## Calculated surface energy, density of states near the Fermi level and work function of films that contain aluminium

Below are 10 films that contain aluminium. Their surface energy, density of states near the Fermi level and work function come from calculations with PBEsol in Quantum ESPRESSO 7.5.

```
crystal        crystal structure    film  surface energy (J/m²)  DOS within 0.2 eV of the Fermi level (states/eV per atom)  work function (eV)
NbAl2Ru3(010)               Cmmm   6.4 Å                    2.4                                                      0.534               4.703
MgAl2(0001)            CdI2 type  21.5 Å                    1.1                                                      0.430               4.082
ZrAlC2(110)               P4/mmm  11.4 Å                    1.3                                                      0.615               4.139
Al2CuIr(110)              P4/mmm   8.4 Å                    1.6                                                      0.426               4.853
Al3Co(11-20)                R-3m   4.2 Å                    1.6                                                      0.824               4.239
Al2Ni(100)                  Immm   7.8 Å                    1.6                                                      0.320               4.632
AlIr(110)              CsCl type  14.8 Å                    2.0                                                      0.268               5.085
Al4CuRu(100)                I422   5.9 Å                    1.9                                                      0.705               4.254
TaAl(110)                 P4/mmm   6.0 Å                    2.3                                                      0.689               4.201
Al2Cu(100)                  C2/m  11.9 Å                    1.2                                                      0.319               4.168
```

The highest surface energy belongs to NbAl2Ru3(010), with 2.4 J/m². The lowest surface energy belongs to MgAl2(0001), with 1.1 J/m². In most cases, a larger work function goes with a higher surface energy. There may be exceptions. Al2CuIr(110) does not fit the trend when compared with TaAl(110). It has the larger work function of the two (4.853 eV and 4.201 eV). However, its surface energy is lower (1.6 J/m² and 2.3 J/m²). For work function, TaAl(110) and Al2Cu(100) are almost equal (4.201 eV and 4.168 eV). For surface energy, they are clearly apart (2.3 J/m² and 1.2 J/m²).